Here are 8 crystals of the Cu3Au type with their lattice parameter a, density of states near the Fermi level and density. The values come from rev-vdW-DF2 calculations run in VASP.

```
crystal   a (Å)  DOS within 0.2 eV of the Fermi level (states/eV per atom)  density (g/cm³)
FePt3    3.8872                                                       1.20           18.124
PtRu3    3.8206                                                       1.03           14.837
Pd3Pt    3.9147                                                       1.88           14.236
MnCo3    3.4575                                                       1.43            9.310
LuIn3    4.5721                                                       0.41            9.024
FeNi3    3.5145                                                       0.78            8.872
TiZn3    3.8960                                                       0.81            6.851
MgGa3    4.1929                                                       0.36            5.259
```

Broadly, the crystals with a higher density are the ones with a higher density of states near the Fermi level, though there are exceptions. It doesn't hold for FePt3 and Pd3Pt. With 18.124 g/cm³ against 14.236 g/cm³, FePt3 has the higher density of the two, yet its density of states near the Fermi level (1.20 states/eV per atom) is lower than that of Pd3Pt (1.88 states/eV per atom).